Here are the work function, surface energy and density of states near the Fermi level I calculated for 13 films with (110) faces, using r2SCAN as implemented in VASP.

| crystal | crystal structure | film | work function (eV) | surface energy (J/m²) | DOS within 0.2 eV of the Fermi level (states/eV per atom) |
|---|---|---|---|---|---|
| ZrTiN2(110) | P4/mmm | 8.8 Å | 2.14 | 1.5 | 0.4 |
| Ra(110) | bcc | 10.7 Å | 2.30 | 0.3 | 1.0 |
| Y4TaN5(110) | I4 | 21.1 Å | 2.65 | 1.9 | 0.3 |
| SrSnP(110) | P4/nmm | 9.2 Å | 3.50 | 0.4 | 0.2 |
| Sc5NiAg4(110) | P4/mmm | 9.3 Å | 3.50 | 1.2 | 0.9 |
| YHg(110) | CsCl type | 13.0 Å | 3.66 | 1.0 | 0.8 |
| LiGa2Ir(110) | Heusler | 4.3 Å | 3.77 | 1.1 | 0.4 |
| Zr2Cu(110) | I4/mmm | 11.3 Å | 3.83 | 1.8 | 1.0 |
| Hf2TiC3(110) | I4/mmm | 9.1 Å | 4.09 | 1.8 | 0.1 |
| TiTaSi4(110) | F222 | 6.2 Å | 4.23 | 2.6 | 0.6 |
| Mg2TaPt3(110) | P4/mmm | 8.1 Å | 4.48 | 1.9 | 0.6 |
| VRu(110) | CsCl type | 4.2 Å | 4.71 | 2.4 | 1.0 |
| PdPt2(110) | I4/mmm | 5.9 Å | 5.46 | 2.0 | 1.9 |

- TiTaSi4(110) comes out with the highest surface energy in the table (2.6 J/m²), and Ra(110) with the lowest surface energy (0.3 J/m²).
- The work function follows the surface energy fairly well, in the sense that crystals whose surface energy is higher mostly have a larger work function too.
- An example that does not follow the pattern is Y4TaN5(110), whose surface energy of 1.9 J/m² exceeds the 1.1 J/m² of LiGa2Ir(110), while the work function of Y4TaN5(110) (2.65 eV) is smaller than that of LiGa2Ir(110) (3.77 eV).
- Among the crystals that contain tantalum, of which there are 3, the mean surface energy comes to 2.1 J/m². The other crystals have a mean of 1.4 J/m².